**Computed lattice parameter c and mean nearest-neighbour distance for crystals of space group Cmcm that contain chlorine**

For 6 crystals of space group Cmcm that contain chlorine, the lattice parameter c and mean nearest-neighbour distance were calculated with SevenNet-0 using SevenNet, and the results are collected in the table below.

```
crystal       c (Å)  mean nearest-neighbour distance (Å)
NaH2ClO      8.4483                                 1.51
NaLiH4Cl2O2  8.2039                                 1.48
LiH2ClO      7.6793                                 1.44
NaClO4       7.2393                                 1.63
LiClO4       6.3760                                 1.56
CsCu2Cl3     5.4180                                 2.55
```

As a general tendency, rather than a rule, the crystals with a larger lattice parameter c are those with a smaller mean nearest-neighbour distance. Compared with LiH2ClO, NaH2ClO has the larger lattice parameter c (8.4483 Å against 7.6793 Å) and nevertheless the larger mean nearest-neighbour distance (1.51 Å against 1.44 Å), contrary to the tendency.

Among the 3 crystals that contain hydrogen, the lattice parameter c averages 8.1105 Å, whereas the remaining crystals average 6.3444 Å. The largest lattice parameter c in the table belongs to NaH2ClO, at 8.4483 Å, while the smallest is that of CsCu2Cl3, at 5.4180 Å.